Calculations with r2SCAN in VASP 6.6.1 gave the formation energy, effective hole mass and effective electron mass shown here. The set covers 11 crystals of four elements.

| crystal | formation energy (eV/atom) | hole mass (mₑ) | electron mass (mₑ) |
|---|---|---|---|
| Ag2GePbSe4 (Ama2) | −0.351 | 0.681 | 0.37 |
| LuScNb2O8 (P2) | −3.426 | 2.323 | 2.08 |
| Hf4NiPt3Ge4 (R3m) | −1.007 | 0.392 | 1.12 |
| HfSi2SnO8 (Immm) | −2.739 | 1.537 | 0.37 |
| V4Fe4BiAs3 (P-43m) | −0.164 | 1.117 | 0.61 |
| Al2Ga2Sb3As (R3m) | −0.295 | 0.135 | 0.13 |
| Sr2ZrHfO6 (Fm-3m) | −3.658 | 1.260 | 0.50 |
| LaCuSO (P4/nmm) | −2.311 | 0.880 | 0.61 |
| CsPbIBr2 (P4/mmm) | −1.493 | 0.170 | 0.19 |
| Ba2TiPbO6 (P4/mmm) | −2.679 | 1.325 | 0.29 |
| MgCdHg2S4 (Pmm2) | −0.704 | 0.320 | 0.13 |

A higher formation energy usually goes with a smaller effective hole mass in this table. V4Fe4BiAs3 goes against this. Its formation energy is higher than that of CsPbIBr2 (−0.164 eV/atom against −1.493 eV/atom). Yet its effective hole mass is larger (1.117 mₑ against 0.170 mₑ). Of all entries, V4Fe4BiAs3 shows the highest formation energy, −0.164 eV/atom. At the other end is Sr2ZrHfO6, with −3.658 eV/atom.